The densities of states near the Fermi level of 11 crystals of space group P-6m2 that contain selenium were calculated with LDA, using GPAW, and are collected in the table. The crystal structures had been relaxed beforehand with PBE+D3(BJ). The column for mean atomic mass is derived from the formula and does not depend on the calculations.

| crystal | mean atomic mass (u) | DOS within 0.2 eV of the Fermi level (states/eV per atom) |
|---|---|---|
| NaGaSe2 | 62.7 | 0.53 |
| TiMoSe4 | 76.6 | 0.24 |
| NbWSe2S2 | 83.1 | 0.48 |
| NbSbSe4 | 88.4 | 0.74 |
| VWSe4 | 91.8 | 0.56 |
| NbWSe4 | 98.8 | 0.47 |
| TaSnSe4 | 102.6 | 0.53 |
| NbBiSe4 | 103.0 | 0.85 |
| WSnSe4 | 103.1 | 0.31 |
| BiSbSe4 | 107.8 | 0.69 |
| HgPbSeS | 129.7 | 0.20 |

The density of states near the Fermi level ranges from 0.20 states/eV per atom for HgPbSeS to 0.85 states/eV per atom for NbBiSe4. Sorting the crystals by density of states near the Fermi level does not produce any clear ordering in mean atomic mass. Separating the 4 crystals that contain niobium from the others gives mean density of states near the Fermi level values of 0.64 states/eV per atom and 0.44 states/eV per atom, respectively.